Crystals of space group P3m1 that contain nitrogen and their calculated Fermi velocity and maximum zone-centre phonon frequency without LO shift

The table below contains 12 crystals of space group P3m1 that contain nitrogen, together with their Fermi velocity and maximum zone-centre phonon frequency without LO shift as calculated in the unnamed code with PBEsol.

```json
[
  {"crystal": "AlMoN2", "mean Fermi velocity (×10⁵ m/s)": 2.36, "max. phonon at Γ, no LO shift (cm⁻¹)": 732.32},
  {"crystal": "HfMoCN", "mean Fermi velocity (×10⁵ m/s)": 3.59, "max. phonon at Γ, no LO shift (cm⁻¹)": 717.07},
  {"crystal": "TaVCN", "mean Fermi velocity (×10⁵ m/s)": 2.92, "max. phonon at Γ, no LO shift (cm⁻¹)": 712.76},
  {"crystal": "HfWN2", "mean Fermi velocity (×10⁵ m/s)": 2.31, "max. phonon at Γ, no LO shift (cm⁻¹)": 679.93},
  {"crystal": "NbVN2", "mean Fermi velocity (×10⁵ m/s)": 2.75, "max. phonon at Γ, no LO shift (cm⁻¹)": 656.64},
  {"crystal": "HfCuN2", "mean Fermi velocity (×10⁵ m/s)": 2.60, "max. phonon at Γ, no LO shift (cm⁻¹)": 650.03},
  {"crystal": "TiMoN", "mean Fermi velocity (×10⁵ m/s)": 4.96, "max. phonon at Γ, no LO shift (cm⁻¹)": 600.77},
  {"crystal": "VAlAsN", "mean Fermi velocity (×10⁵ m/s)": 3.12, "max. phonon at Γ, no LO shift (cm⁻¹)": 598.96},
  {"crystal": "TaVN", "mean Fermi velocity (×10⁵ m/s)": 4.76, "max. phonon at Γ, no LO shift (cm⁻¹)": 590.08},
  {"crystal": "TaNbN", "mean Fermi velocity (×10⁵ m/s)": 6.37, "max. phonon at Γ, no LO shift (cm⁻¹)": 558.72},
  {"crystal": "TaMoN", "mean Fermi velocity (×10⁵ m/s)": 5.63, "max. phonon at Γ, no LO shift (cm⁻¹)": 505.42},
  {"crystal": "In2SbN", "mean Fermi velocity (×10⁵ m/s)": 4.83, "max. phonon at Γ, no LO shift (cm⁻¹)": 459.37}
]
```

In most cases, the crystals with a higher Fermi velocity are those with a lower maximum zone-centre phonon frequency without LO shift. One exception concerns HfMoCN and HfCuN2. The Fermi velocity is higher for HfMoCN (3.59 ×10⁵ m/s) than for HfCuN2 (2.60 ×10⁵ m/s), while the maximum zone-centre phonon frequency without LO shift of HfMoCN, at 717.07 cm⁻¹, is higher than that of HfCuN2, at 650.03 cm⁻¹. A further exception is TiMoN. Its Fermi velocity of 4.96 ×10⁵ m/s is higher than the 4.76 ×10⁵ m/s of TaVN, yet its maximum zone-centre phonon frequency without LO shift, 600.77 cm⁻¹, is higher than that of TaVN (590.08 cm⁻¹). Of all crystals listed, AlMoN2 has the highest maximum zone-centre phonon frequency without LO shift (732.32 cm⁻¹), while In2SbN has the lowest (459.37 cm⁻¹).